Each row of the table is one of 9 crystals of space group P-3m1, and the columns give the effective electron mass and density. All values come from calculations with AM05, run in SIESTA 5.4.2.

```
crystal    electron mass (mₑ)  density (g/cm³)
Li2ScRhO4               1.039             3.86
Li2AlRhO4               0.902             3.97
Mg4ZnSnO6               0.791             4.94
Li2InRhO4               0.625             4.81
CsNaSeO4                0.571             3.82
RbNaSeO4                0.568             3.52
ScGaCu2O4               0.461             5.35
Mg4ZnHgO6               0.370             6.16
Sc2GaInS6               0.143             3.48
```

The effective electron mass does not follow the density in any clear way here. The effective electron mass ranges from 0.143 mₑ for Sc2GaInS6 to 1.039 mₑ for Li2ScRhO4. RbNaSeO4 and Sc2GaInS6 have nearly the same density (3.52 g/cm³ and 3.48 g/cm³), but clearly different values of the effective electron mass: 0.568 mₑ and 0.143 mₑ.